### Films with (110) faces, band gap, ionisation energy and mean nearest-neighbour distance

Computed with PBE (VASP): band gap, ionisation energy and mean nearest-neighbour distance for 9 films with (110) faces.

```
crystal,crystal structure,film,band gap (eV),ionisation energy (eV),mean nearest-neighbour distance (Å)
LiF(110),rock salt,7.2 Å,6.031,7.14,1.9431
ScPO4(110),I4_1/amd,9.4 Å,4.096,7.85,1.6540
NaCl(110),rock salt,6.0 Å,4.004,6.09,2.7875
ZnS(110),zinc blende,3.8 Å,2.825,6.13,2.2658
Na2Li4Te3(110),–,"8 Å, Li at the surface",2.064,4.99,3.0012
CdS(110),zinc blende,12.6 Å,1.482,6.00,2.5233
AlAs(110),zinc blende,10.0 Å,0.813,5.32,2.4629
LiCdAs(110),half-Heusler,11.2 Å,0.385,4.23,2.7050
YSc2InN4(110),–,"10 Å, In at the surface",0.384,4.18,2.2529
```

LiF(110) has the largest band gap (6.031 eV), YSc2InN4(110) the smallest (0.384 eV). The ionisation energy and the band gap tend to move together: higher ionisation energy, larger band gap. An exception: ScPO4(110) has a higher ionisation energy than LiF(110) (7.85 eV, 7.14 eV), and still its band gap is smaller (4.096 eV, 6.031 eV). The ionisation energy of NaCl(110) and CdS(110) is nearly the same, 6.09 eV vs 6.00 eV, while the band gap is 4.004 eV vs 1.482 eV.